**Bulk modulus and mean nearest-neighbour distance for a set of crystals with the zinc-blende structure**

The following table presents calculated values of the bulk modulus and mean nearest-neighbour distance for 10 crystals with the zinc-blende structure. The calculations were performed in SIESTA 5.4.2 with PBEsol+D3.

<table>
<tr><th>crystal</th><th>bulk modulus (GPa)</th><th>mean nearest-neighbour distance (Å)</th></tr>
<tr><td>AlN</td><td>202</td><td>1.8918</td></tr>
<tr><td>GaN</td><td>180</td><td>1.9468</td></tr>
<tr><td>ZnO</td><td>131</td><td>1.9659</td></tr>
<tr><td>InN</td><td>128</td><td>2.1688</td></tr>
<tr><td>MgO</td><td>119</td><td>1.9878</td></tr>
<tr><td>CdO</td><td>112</td><td>2.1924</td></tr>
<tr><td>AlP</td><td>87</td><td>2.3687</td></tr>
<tr><td>GaP</td><td>82</td><td>2.3585</td></tr>
<tr><td>GaAs</td><td>71</td><td>2.4518</td></tr>
<tr><td>InSb</td><td>45</td><td>2.8191</td></tr>
</table>

The mean nearest-neighbour distance ranges from 1.8918 Å for AlN to 2.8191 Å for InSb. The mean nearest-neighbour distance and the bulk modulus tend to move in opposite directions: crystals with a larger mean nearest-neighbour distance mostly show a lower bulk modulus. InN departs from this tendency: its mean nearest-neighbour distance is larger than that of MgO (2.1688 Å against 1.9878 Å), yet its bulk modulus is higher (128 GPa against 119 GPa). As one element is replaced by its heavier group neighbours (AlN 1.8918 Å, GaN 1.9468 Å, InN 2.1688 Å), the mean nearest-neighbour distance grows steadily.